# A comparison of change in volume per atom, density of states near the Fermi level and distance to the site's neighbours across point defects in crystals that contain oxygen

The change in volume per atom, density of states near the Fermi level and distance to the site's neighbours shown below were computed for 7 point defects in crystals that contain oxygen using PBE in Quantum ESPRESSO.

```
crystal,crystal structure,defect,change in volume (%),DOS within 0.4 eV of the Fermi level (states/eV per atom),mean distance to neighbours (Å)
CdFeO2,R-3m,25% N,-1.62,0.69,2.24
CuO,P4_2/mmc,12.5% N,-0.97,0.52,1.92
VO2,rutile,12.5% Cr,-0.16,0.62,1.95
MoO2,P4_2/mnm,"Ta-doped, cell of 24 atoms",0.99,0.39,2.01
Ir3RuO8,Cmmm,6.25% F,1.17,0.49,2.11
ReO3,P6_322,"25% Nb, +1.5% biaxial strain in the (0001) plane",1.66,0.26,1.98
Na2IrO3,C2/m,25% Bi,5.14,0.38,2.27
```

Of all entries, Na2IrO3 with 25% Bi shows the largest change in volume per atom and CdFeO2 with 25% N the smallest. A larger change in volume per atom generally goes along with a lower density of states near the Fermi level in this set. Not every pair follows this pattern. Although VO2 with 12.5% Cr has a larger change in volume per atom than CuO with 12.5% N, −0.16 % versus −0.97 %, its density of states near the Fermi level of 0.62 states/eV per atom is higher than that of CuO with 12.5% N, which is 0.52 states/eV per atom.